**Crystals of three elements: band gaps**

For 10 crystals of three elements, the band gaps were calculated with TPSS, using Quantum ESPRESSO 7.5. The results are gathered in the table below. These calculations start from structures that had been relaxed with PBE, not with the method used for the values themselves. Unlike the other columns, the mean atomic mass does not come from the calculations but from the formula of each crystal.

| crystal | structure | mean atomic mass (u) | band gap (eV) |
|---|---|---|---|
| ZrSiO4 | I4_1/amd | 31 | 4.8 |
| TiSiO4 | C2 | 23 | 4.1 |
| HfTi2O6 | C222 | 41 | 3.9 |
| MgTiO3 | C2/m | 24 | 3.7 |
| Rb2PtC2 | P-3m1 | 78 | 1.1 |
| B4P3N | P-43m | 19 | 0.7 |
| ZnCdO2 | Cm | 52 | 0.2 |
| FeIrP | Amm2 | 93 | 0.0 |
| FeNiPt2 | P4/mmm | 126 | 0.0 |
| TiTaN | Cmmm | 81 | 0.0 |

The band gap and the mean atomic mass tend to move in opposite directions: where the band gap is larger, the mean atomic mass is mostly lower. The tendency is not without exceptions. Compare ZrSiO4 with B4P3N: the band gap of ZrSiO4, 4.8 eV, is larger than the 0.7 eV of B4P3N, and yet the mean atomic mass of ZrSiO4, 31 u, is higher than that of B4P3N, 19 u. The 5 crystals that contain oxygen have a mean band gap of 3.3 eV, while the others average 0.4 eV.